## Point defects in crystals that contain thallium: gap between filled and empty levels, outward shift of the neighbours and maximum shift of a host atom

The table lists the gap between filled and empty levels, outward shift of the neighbours and maximum shift of a host atom of 10 point defects in crystals that contain thallium, all calculated with PBE in the unnamed plane-wave code.

```
crystal	crystal structure	defect	gap between filled and empty levels (eV)	mean outward shift of neighbours (Å)	max. shift of a host atom (Å)
RbTl5BrCl5	Pmmm	Br-on-Cl antisite (site 1 of 3), cell of 24 atoms	2.58	0.066	0.067
InTlP2S7	C2	S vacancy (site 2 of 4), cell of 32 atoms	1.63	-0.305	1.061
CsTlSnF6	P3m1	F vacancy (1-fold site), cell of 26 atoms	0.75	-0.266	0.761
Tl3AsSe2S	Cm	Se vacancy, cell of 27 atoms	0.50	0.003	0.655
Tl3AsSe3	R3m	Se vacancy, cell of 27 atoms	0.41	-0.103	0.483
TlGeI3	Cmcm	Ge-on-I antisite (site 2 of 2), cell of 30 atoms	0.21	-0.080	0.825
Cs2Tl2Cl3F3	R3m	Cl vacancy, cell of 29 atoms	0.11	-0.121	1.169
La3Mg3Ga2Tl	P3	Ga vacancy (next to 3 La and 6 Mg), cell of 26 atoms	0.00	-0.022	0.059
TlI	I4/mmm	I vacancy, +1% biaxial strain in the (001) plane, cell of 31 atoms	0.00	0.112	0.121
TlBr	rock salt	Tl vacancy, cell of 31 atoms	0.00	0.082	0.086
```

Among these crystals, the Cl vacancy in Cs2Tl2Cl3F3 has the largest maximum shift of a host atom, at 1.169 Å, while the Ga vacancy in La3Mg3Ga2Tl has the smallest, at 0.059 Å. Taken over the whole table, a smaller maximum shift of a host atom is mostly found together with a larger outward shift of the neighbours. An exception is the I vacancy in TlI against the Ga vacancy in La3Mg3Ga2Tl: the I vacancy in TlI has the larger outward shift of the neighbours of the two (0.112 Å against -0.022 Å), yet its maximum shift of a host atom of 0.121 Å is larger than that of the Ga vacancy in La3Mg3Ga2Tl (0.059 Å).